## Formation energy and mean nearest-neighbour distance across a set of crystals of space group R3m

The entries of the following table give the formation energy and mean nearest-neighbour distance of 15 crystals of space group R3m, as computed with PBEsol in the unnamed plane-wave code.

| crystal | formation energy (eV/atom) | mean nearest-neighbour distance (Å) |
|---|---|---|
| SrCaIr3O8 | −1.5104 | 2.0569 |
| AlIn4N5 | −0.2100 | 2.0718 |
| Be3CdSeS3 | −0.8053 | 2.1676 |
| Ge9C | 0.2765 | 2.3127 |
| In2B3Sb5 | 0.3874 | 2.3845 |
| Al7Sb2As4P | −0.3263 | 2.4678 |
| GaIn3Sb2P2 | −0.1262 | 2.5686 |
| Zn5Cd2Te6S | −0.3988 | 2.5990 |
| Nb3AlRu8 | 0.0066 | 2.6407 |
| CuAgSn | 0.1566 | 2.6648 |
| Cs2WBr3Cl3 | −1.3302 | 2.7041 |
| Ge4Te3Se | −0.1229 | 2.7286 |
| TiWGe | 0.0927 | 2.7397 |
| La3AgIr8 | −0.4500 | 2.7723 |
| InAu2Sn2Pb | −0.1512 | 2.8595 |

Of the crystals listed, InAu2Sn2Pb has the largest mean nearest-neighbour distance (2.8595 Å), while the smallest mean nearest-neighbour distance belongs to SrCaIr3O8 (2.0569 Å). No clear relation between the formation energy and the mean nearest-neighbour distance is apparent in this table.